**A table of bulk modulus and volume per atom for crystals that contain magnesium**

Below are 13 crystals that contain magnesium with their bulk modulus and volume per atom, each calculated with PET-OMAD-S using UPET 0.3.1.

| crystal | structure | bulk modulus (GPa) | volume per atom (Å³) |
|---|---|---|---|
| MgCdGe2O6 | Pmn2_1 | 199.4 | 9.84 |
| MgHf2ZnAl8N12 | Cm | 176.3 | 11.37 |
| Mg3Ag5 | C222 | 78.6 | 17.29 |
| MgNb3 | Pm-3n | 128.5 | 17.75 |
| MgCdAg2 | Heusler | 80.1 | 17.82 |
| MgZnSn | half-Heusler | 54.6 | 21.26 |
| MgCd7Si4 | P-43m | 62.9 | 21.36 |
| MgZn3Se4 | Cc | 56.7 | 23.29 |
| Mg4TeSe3 | Cm | 43.3 | 27.82 |
| MgSn2Br6 | P-31m | 32.2 | 30.62 |
| MgZn2CdTe4 | Pm | 41.6 | 30.83 |
| Mg5ZnTe6 | P31m | 36.3 | 32.43 |
| Mg2ZnCdHg2Te6 | Pmm2 | 39.8 | 32.98 |

In general, crystals with a higher bulk modulus have a smaller volume per atom, although the relation is only approximate. The trend does not hold for Mg2ZnCdHg2Te6 and MgSn2Br6. With 39.8 GPa against 32.2 GPa, Mg2ZnCdHg2Te6 has the higher bulk modulus, and still its volume per atom, at 32.98 Å³, is larger than that of MgSn2Br6, at 30.62 Å³. One caution: calculations of this type do not show which of these crystals can be made, and some of them exist only on paper.